# Computed distance to the site's neighbours and change in volume per atom for point defects in crystals that contain tantalum

Using VASP at the PBEsol level, I obtained the distance to the site's neighbours and change in volume per atom for 9 point defects in crystals that contain tantalum, as tabulated below.

```
crystal       crystal structure                      defect  mean distance to neighbours (Å)  change in volume (%)
K2TaNbO6                   Amm2  Cl-doped, cell of 30 atoms                            2.462                   3.5
TaNb2C3                   P-3m1  Sb-doped, cell of 24 atoms                            2.261                   2.1
TiTa3Mo4                   Cmm2                    12.5% Hf                            2.997                   1.9
KTaO3          cubic perovskite                      25% Ba                            2.822                   1.9
TaNb3C2N2                    Pm                       25% B                            2.260                   1.4
TaMnFe4                  P6_3mc                      25% Hf                            2.783                   1.1
TaMoN                    P4/nmm   C-doped, cell of 24 atoms                            2.179                   0.4
Ta3Nb2VAs3P3                 C2                    16.7% Ge                            2.585                   0.1
TaAlNiAg                  F-43m  Mn-doped, cell of 32 atoms                            2.675                   0.0
```

No consistent trend links the change in volume per atom to the distance to the site's neighbours among these crystals. Among the crystals, 4 contain niobium. Their mean distance to the site's neighbours is 2.392 Å, compared with 2.691 Å for the others.